I calculated the ionisation energy and electron affinity for 10 sheets that contain tin with HSE06@PBE, using GPAW 26.7.0, and list the results below. The crystal structures were relaxed beforehand with rev-vdW-DF2.

| crystal | form | ionisation energy (eV) | electron affinity (eV) |
|---|---|---|---|
| Sn4TeSe2S | 2 layers | 4.17 | 3.5 |
| GeSnTeSe | 2 layers | 4.82 | 3.8 |
| GeSnS2 | 2 layers | 4.92 | 3.7 |
| Sn2BiSb3Te8 | single layer | 4.94 | 4.1 |
| SnS | single layer | 4.94 | 2.8 |
| GeSnSe2 | single layer | 4.99 | 3.8 |
| CdSnP2S6 | 2 layers | 5.98 | 3.7 |
| PtSnSe3S | 2 layers | 5.98 | 4.8 |
| PtSnSe4 | single layer | 6.02 | 4.2 |
| SnSO4 | single layer | 8.98 | 3.4 |

There is no evident tendency linking electron affinity and ionisation energy among these entries.